### Calculated band gaps for a set of crystals that contain niobium

For 7 crystals that contain niobium, the band gaps listed in the table are results of calculations carried out with VASP 6.6.1 at the G0W0@HSE06 level. The geometries entering these calculations stem from an earlier relaxation with PBEsol. Mean atomic masses are included for reference and follow from the formulas rather than from any calculation.

\begin{tabular}{lrr}
\hline
crystal & band gap (eV) & mean atomic mass (u) \\
\hline
NbCu3S4 (P-43m) & 2.9 & 51.47 \\
NbTlF8 (Amm2) & 4.7 & 44.93 \\
Sc2TaNbO8 (Immm) & 4.2 & 40.98 \\
ScNbO4 (Cmmm) & 4.0 & 33.64 \\
NbGaF8 (Cmmm) & 8.2 & 31.46 \\
ScNbF8 (Amm2) & 8.5 & 28.98 \\
NbAlF8 (Amm2) & 10.0 & 27.19 \\
\hline
\end{tabular}

The data suggest that the mean atomic mass is generally lower in crystals whose band gap is larger. One pair that goes against it is NbTlF8 and ScNbO4. Although NbTlF8 has the larger band gap, 4.7 eV compared with 4.0 eV, its mean atomic mass of 44.93 u is higher than the 33.64 u of ScNbO4. Those 4 crystals in the table that contain fluorine show a mean band gap of 7.8 eV, the rest one of 3.7 eV.